Calculated density, Poisson's ratio and lattice parameter a for crystals with the cubic Laves structure

This table gives calculated values of the density, Poisson's ratio and lattice parameter a for 15 crystals with the cubic Laves structure. All calculations were carried out with PBEsol in Quantum ESPRESSO.

| crystal | density (g/cm³) | Poisson's ratio | a (Å) |
|---|---|---|---|
| ZrV2 | 6.718 | 0.456 | 7.255 |
| HfMo2 | 11.709 | 0.351 | 7.490 |
| SrIr2 | 14.063 | 0.343 | 7.640 |
| SrRh2 | 8.793 | 0.340 | 7.625 |
| LaIr2 | 15.582 | 0.333 | 7.641 |
| SrPd2 | 8.483 | 0.326 | 7.778 |
| ScNi2 | 6.828 | 0.306 | 6.810 |
| HfNi2 | 12.332 | 0.298 | 6.831 |
| MgCu2 | 6.058 | 0.297 | 6.924 |
| NaPt2 | 13.159 | 0.270 | 7.471 |
| LaAl2 | 4.897 | 0.223 | 8.058 |
| YAl2 | 4.000 | 0.198 | 7.800 |
| CaAl2 | 2.499 | 0.195 | 7.937 |
| SrAl2 | 3.424 | 0.191 | 8.190 |
| ScAl2 | 3.093 | 0.185 | 7.518 |

Crystals with a higher Poisson's ratio tend to have a higher density as well, although the trend is not perfect. The trend does not hold everywhere. Compare ZrV2 and NaPt2, with a Poisson's ratio of 0.456 and 0.270 respectively. Although ZrV2 has the higher Poisson's ratio, its density of 6.718 g/cm³ is lower than the 13.159 g/cm³ found for NaPt2. The series ScAl2 0.185, YAl2 0.198, LaAl2 0.223 differs in one element only, taken successively down its group. Along it, the Poisson's ratio rises each time. Averaged over the 5 crystals that contain aluminium, the Poisson's ratio is 0.198. The remaining crystals average 0.332. With a Poisson's ratio of 0.343, SrIr2 is very close to SrRh2 (0.340), but the density differs markedly between the two (14.063 g/cm³ against 8.793 g/cm³).